The table lists the lattice parameter b and band gap of 7 crystals of space group Cm that contain phosphorus, calculated with TPSS in VASP.

\begin{tabular}{lrr}
\hline
crystal & b (Å) & band gap (eV) \\
\hline
In5As4P & 4.331 & 0.0 \\
AlIn5As4P2 & 4.241 & 0.2 \\
AlIn2As2P & 4.192 & 0.7 \\
AlGaIn4As3P3 & 4.170 & 0.4 \\
Al2In4As3P3 & 4.167 & 0.7 \\
In3AsPN & 3.995 & 0.0 \\
Ta2Nb4AsP5 & 3.349 & 0.0 \\
\hline
\end{tabular}

The lattice parameter b of In5As4P, 4.331 Å, is the largest value in the table, and that of Ta2Nb4AsP5, 3.349 Å, is the smallest. No clear connection between the band gap and the lattice parameter b can be seen in this table. On average, the lattice parameter b is 4.192 Å for the 4 crystals that contain aluminium and 3.892 Å for the rest.